### Computed density, elastic constant C44, maximum zone-centre phonon frequency without LO shift and minimum optical phonon frequency of crystals of two elements

The table lists density, elastic constant C44, maximum zone-centre phonon frequency without LO shift and minimum optical phonon frequency for 11 crystals of two elements. I calculated all values with PBEsol in the unnamed code.

| crystal | structure | density (g/cm³) | C44 (GPa) | max. phonon at Γ, no LO shift (cm⁻¹) | min. optical phonon at Γ (cm⁻¹) |
|---|---|---|---|---|---|
| AgPt7 | Fm-3m | 20.2 | 100.46 | 217.9 | 90.4 |
| GaRe3 | Pm-3n | 18.0 | 70.76 | 243.4 | 59.2 |
| W4Mo3 | I4/mmm | 15.6 | 127.84 | 264.8 | 83.3 |
| W3Ge4 | I4/mmm | 13.4 | 184.60 | 265.3 | 108.6 |
| TaPd8 | I4/mmm | 13.0 | 110.08 | 218.8 | 113.6 |
| AlPd8 | I4/mmm | 11.3 | 88.56 | 236.0 | 111.9 |
| Nb8Au | I4/mmm | 9.9 | 53.15 | 235.4 | 98.6 |
| FeNi | P4/mmm | 8.8 | 145.75 | 301.8 | 213.5 |
| GaCu2 | I4/mmm | 8.8 | 74.02 | 198.7 | 168.9 |
| Cd2Si | antifluorite | 6.5 | 18.54 | 191.1 | 103.0 |
| CaCu2 | I4/mmm | 5.3 | 29.35 | 217.7 | 131.1 |

W3Ge4 has the highest elastic constant C44 in the table, 184.60 GPa. Cd2Si has the lowest, 18.54 GPa. A higher maximum zone-centre phonon frequency without LO shift tends to go with a higher elastic constant C44, though not in every case. GaRe3 and AgPt7 go against this. GaRe3 has the higher maximum zone-centre phonon frequency without LO shift (243.4 cm⁻¹ against 217.9 cm⁻¹), yet its elastic constant C44 is lower: 70.76 GPa against 100.46 GPa.